# Results for crystals that contain chromium: net spin moments per atom

The table lists the net spin moments per atom of 20 crystals that contain chromium, calculated with PBEsol in GPAW. Unlike the other columns, the mean atomic mass was fixed by the formula alone.

| crystal | structure | net moment per atom (μB) | mean atomic mass (u) |
|---|---|---|---|
| CrOsSb3As | Pm | 0.33 | 114 |
| Cr2Te3 | R-3 | 0.02 | 97 |
| Cr3NiSb4 | P-3m1 | 1.04 | 88 |
| Ta2CrC2 | R-3m | 0.27 | 88 |
| Cr2CdSe4 | spinel | 0.86 | 76 |
| CrAgSeS | R3m | 0.75 | 68 |
| MnCrCoRh | P4/mmm | 1.72 | 67 |
| MnCrNi2As2 | Pm | 0.77 | 62 |
| CrCo2Ge | Heusler | 1.00 | 61 |
| CrFeGe | P6_3/mmc | 1.33 | 60 |
| Ti4Ta2CrAlC4 | P-3m1 | 0.19 | 57 |
| TiTaCrN3 | P-3m1 | 0.33 | 54 |
| Zr3HfCr2N6 | P-3m1 | 0.39 | 53 |
| Cr2AlAs | P2_1 | 0.23 | 51 |
| La2CrNiO6 | Fm-3m | 0.40 | 48 |
| CsCrF3 | C2/m | 0.80 | 48 |
| Ti2Nb3CrN6 | P3m1 | 0.18 | 43 |
| Cr2CuO4 | spinel | 0.71 | 33 |
| VCrO4 | Cmcm | 0.50 | 28 |
| KCr3O8 | C2/m | 0.25 | 27 |

- MnCrCoRh had the largest net spin moment per atom, 1.72 μB, and Cr2Te3 the smallest, 0.02 μB.
- No clear relation between mean atomic mass and net spin moment per atom showed up in this table.
- For the crystals that contain titanium, 3 in all, the mean net spin moment per atom came to 0.23 μB. The others averaged 0.67 μB.